### Crystals of space group Pmc2_1 that contain nitrogen: lattice parameter c, minimum optical phonon frequency and band gap

The table below lists the lattice parameter c, minimum optical phonon frequency and band gap of 11 crystals of space group Pmc2_1 that contain nitrogen, which we calculate with PBEsol in VASP.

| crystal | c (Å) | min. optical phonon at Γ (cm⁻¹) | band gap (eV) |
|---|---|---|---|
| AlBSbN | 4.740 | 10.3 | 0.00 |
| AlTlPN | 5.907 | 49.4 | 0.00 |
| InBPN | 5.186 | 69.8 | 0.00 |
| YGaN2 | 5.167 | 81.7 | 1.19 |
| AlSbN2 | 5.035 | 91.6 | 0.97 |
| ZnAlNO | 5.102 | 102.0 | 1.92 |
| AlGaPN | 5.686 | 102.0 | 0.69 |
| ZnGaNO | 5.209 | 105.7 | 1.18 |
| ScGaN2 | 5.111 | 109.9 | 2.45 |
| GaAlN2 | 5.097 | 140.1 | 2.98 |
| AlBN2 | 4.556 | 251.3 | 3.93 |

Where the band gap is larger, the minimum optical phonon frequency is mostly higher too. Compared with AlGaPN, YGaN2 has a larger band gap, 1.19 eV against 0.69 eV, but a minimum optical phonon frequency that is lower, 81.7 cm⁻¹ against 102.0 cm⁻¹.